Results for crystals with the fcc structure, density and lattice parameter a

This table covers 16 crystals with the fcc structure. For each, the density and lattice parameter a were computed with r2SCAN+rVV10. VASP 6.6.1 was used.

```
crystal  density (g/cm³)   a (Å)
Pd                11.941  3.8973
Ta                16.184  4.2033
Cr                 7.533  3.5791
Pb                11.269  4.9614
Ti                 4.615  4.0994
Mo                10.069  3.9852
Th                12.030  5.0412
Al                 2.832  3.9849
Sn                 7.319  4.7583
Ir                22.443  3.8460
Au                18.844  4.1100
Re                21.035  3.8885
Sb                 7.537  4.7519
Bi                11.234  4.9807
Pt                21.286  3.9338
Rh                12.509  3.7947
```

At the top of the range in lattice parameter a stands Th, with 5.0412 Å. At the bottom stands Cr, with 3.5791 Å. In this table, no clear relation is seen between density and lattice parameter a. For Pd, the density is 11.941 g/cm³, and for Th, 12.030 g/cm³. These are nearly the same. The lattice parameter a values, 3.8973 Å and 5.0412 Å, are not.